Formation energy, density and mean nearest-neighbour distance in a set of crystals of space group P3m1

For this report, the formation energy, density and mean nearest-neighbour distance of 9 crystals of space group P3m1 were calculated with SevenNet-l3i5 using SevenNet, and the results are collected in the following table. The mean atomic mass in the table is not a result of the calculations, since it follows directly from the chemical formula.

```
crystal	formation energy (eV/atom)	density (g/cm³)	mean nearest-neighbour distance (Å)	mean atomic mass (u)
GaB2AsN2	-0.062	5.2	1.764	32
Ti3GaN4	-1.171	4.6	1.973	34
Mg3Zn2CdO6	-1.942	4.4	2.016	34
LaY2AlO6	-3.079	5.5	2.198	44
Al3As2P	-0.549	3.2	2.423	44
AlAuSe2	-0.377	6.1	2.486	95
AgSbSe2	-0.105	5.1	2.659	97
AgPd2Sn2	-0.375	9.2	2.741	112
HgCdTe2	-0.315	6.4	2.876	142
```

At 2.876 Å, the mean nearest-neighbour distance of HgCdTe2 is the largest in the table, whereas GaB2AsN2 has the smallest mean nearest-neighbour distance, with 1.764 Å. In most cases, the crystals with a higher mean atomic mass are also the ones whose mean nearest-neighbour distance is larger, so the two properties tend to rise together.